## Results for crystals that contain hafnium: maximum zone-centre phonon frequency without LO shift, minimum optical phonon frequency and density

The table below lists maximum zone-centre phonon frequency without LO shift, minimum optical phonon frequency and density for 7 crystals that contain hafnium, all calculated with HSE06 in the unnamed code.

| crystal | structure | max. phonon at Γ, no LO shift (cm⁻¹) | min. optical phonon at Γ (cm⁻¹) | density (g/cm³) |
|---|---|---|---|---|
| Ba2HfTiO6 | P4/mmm | 718.3 | -304.4 | 7.3 |
| HfSiO4 | F-43m | 1090.8 | 54.4 | 3.3 |
| HfO2 | P4_2/nmc | 676.0 | 78.3 | 10.5 |
| HfCu2P2 | P-3m1 | 351.4 | 106.0 | 7.9 |
| HfW2 | cubic Laves | 266.5 | 135.5 | 16.6 |
| HfMo2 | cubic Laves | 334.5 | 146.2 | 11.5 |
| HfSiC2 | P-4m2 | 778.4 | 228.2 | 7.3 |

For density, the range runs from 3.3 g/cm³ for HfSiO4 up to 16.6 g/cm³ for HfW2. Sorting by maximum zone-centre phonon frequency without LO shift mostly sorts by density in reverse: crystals with a higher maximum zone-centre phonon frequency without LO shift generally show a lower density. Compare HfO2 with HfCu2P2: HfO2 has the higher maximum zone-centre phonon frequency without LO shift, 676.0 cm⁻¹ against 351.4 cm⁻¹, and still its density is higher, 10.5 g/cm³ against 7.9 g/cm³. Averaged over the 3 crystals that contain oxygen, the density is 7.0 g/cm³. The others average 10.8 g/cm³.

Please keep in mind that the phonon frequencies below use a minus sign for imaginary values. Even one imaginary frequency shows that the structure is unstable in this form.